For 13 films that contain hydrogen, the band gap, surface energy and electron affinity are given in the following table. The values were obtained from calculations with PBEsol in VASP.

| crystal | crystal structure | film | band gap (eV) | surface energy (J/m²) | electron affinity (eV) |
|---|---|---|---|---|---|
| InHO2(100) | Pmn2_1 | 4.9 Å | 1.48 | 1.379 | 4.64 |
| CuH(11-20) | wurtzite | 7.1 Å | 0.77 | 0.541 | 3.79 |
| YH2Cl(11-20) | P6/mmm | 15.2 Å | 0.72 | 0.581 | 3.76 |
| AlH3(010) | Pnnm | 11.0 Å | 2.75 | 0.507 | 3.44 |
| K2PtH4(100) | I4/mmm | 14.2 Å | 2.45 | 0.252 | 2.52 |
| SrCaOsH6(110) | F-43m | 7.8 Å | 1.85 | 0.791 | 2.20 |
| Li2HIO(001) | Pnma | 6.5 Å | 4.01 | 0.206 | 2.00 |
| YbH2(110) | Pnma | 8.9 Å | 2.88 | 0.991 | 1.95 |
| Sr2PH(11-20) | P3m1 | 4.4 Å | 1.45 | 0.550 | 1.79 |
| NaHO(010) | P2_1/m | 5.1 Å | 2.52 | 0.504 | 1.71 |
| CsHClF(010) | Ima2 | 3.4 Å | 5.04 | 0.123 | 1.52 |
| SrCaH4(010) | Pmc2_1 | 20.8 Å | 2.77 | 0.708 | 1.10 |
| K2HBrO(100) | P2_1/m | 19.0 Å | 3.40 | 0.192 | 1.08 |

It can be seen that band gap and electron affinity mostly run in opposite directions: the crystals with a larger band gap usually have a smaller electron affinity. The trend does not hold everywhere. Compared with Sr2PH(11-20), AlH3(010) has a larger band gap (2.75 eV against 1.45 eV), but its electron affinity is larger (3.44 eV against 1.79 eV). The largest electron affinity in the table is found for InHO2(100) (4.64 eV), and the smallest electron affinity for K2HBrO(100) (1.08 eV). The band gap of AlH3(010) (2.75 eV) is close to that of SrCaH4(010) (2.77 eV). Their electron affinity, however, differs clearly, with 3.44 eV for AlH3(010) against 1.10 eV for SrCaH4(010).